## Crystals of space group R-3m: volumes per atom

Listed here are 11 crystals of space group R-3m together with their volumes per atom. The values come from PBE calculations run in the unnamed code. The mean atomic mass in the table follows from the chemical formula alone.

```
crystal    mean atomic mass (u)  volume per atom (Å³)
AuBO2                     59.94                 9.651
SiC                       20.05                11.093
ZnNi4                     60.03                11.361
Zr2Hf3N5                  78.80                11.910
Cu5Ru2                    74.27                12.684
AlCu                      45.26                13.793
Ta2Nb3P5                  79.55                16.276
WMo                      139.90                16.406
MnSe                      66.95                19.662
LuTaP2Cl2                 81.46                21.524
MgIn3                     92.19                25.395
```

- On the whole, the volume per atom and the mean atomic mass rise together: a larger volume per atom mostly goes with a higher mean atomic mass.
- One exception is AlCu. Its volume per atom of 13.793 Å³ is larger than the 11.361 Å³ of ZnNi4, but its mean atomic mass, 45.26 u, is lower than that of ZnNi4, 60.03 u.
- The largest volume per atom in the table belongs to MgIn3, at 25.395 Å³, and the smallest to AuBO2, at 9.651 Å³.
- The volume per atom of Ta2Nb3P5, 16.276 Å³, is close to the 16.406 Å³ of WMo. Their values of the mean atomic mass are well apart, 79.55 u and 139.90 u.